## Maximum gap near the Fermi level and maximum atomic spin moment of zirconium-doped crystals

For 11 zirconium-doped crystals, the maximum gap near the Fermi level and maximum atomic spin moment were calculated with r2SCAN using VASP. The values are given below.

| crystal | crystal structure | defect | max. gap near the Fermi level (eV) | max. spin moment of an atom (μB) |
|---|---|---|---|---|
| GaP | zinc blende | Zr-doped, cell of 32 atoms | 1.26 | 0.475 |
| MgScSe2I | I-4m2 | Zr-doped, cell of 25 atoms | 1.76 | 0.590 |
| Na3VO4 | I-42m | Zr-doped, cell of 32 atoms | 4.22 | 0.192 |
| V2O5 | Pmmn | Zr-doped, cell of 28 atoms | 1.46 | 0.719 |
| KNbO3 | R3m | Zr-doped, cell of 35 atoms | 2.57 | 0.074 |
| ZnS | wurtzite | Zr-doped, cell of 36 atoms | 2.54 | 1.159 |
| YScTa2O8 | P2 | Zr-doped, cell of 48 atoms | 4.57 | 0.107 |
| Ba2LaTaO6 | R-3 | Zr-doped, cell of 40 atoms | 4.11 | 0.128 |
| In4CuAg3Te8 | P-4 | Zr-doped, cell of 32 atoms | 0.63 | 0.552 |
| LiLa2FeO6 | R-3 | Zr-doped, cell of 40 atoms | 1.00 | 2.473 |
| YAlO3 | R32 | Zr-doped, cell of 40 atoms | 3.61 | 0.517 |

The largest maximum atomic spin moment in the table is found for Zr-doped LiLa2FeO6 (2.473 μB), and the smallest maximum atomic spin moment for Zr-doped KNbO3 (0.074 μB). A larger maximum atomic spin moment mostly goes together with a smaller maximum gap near the Fermi level in this table. A counterexample is given by Zr-doped Na3VO4 and Zr-doped KNbO3. Although Zr-doped Na3VO4 has the larger maximum atomic spin moment (0.192 μB against 0.074 μB), a larger maximum gap near the Fermi level is obtained for it (4.22 eV against 2.57 eV).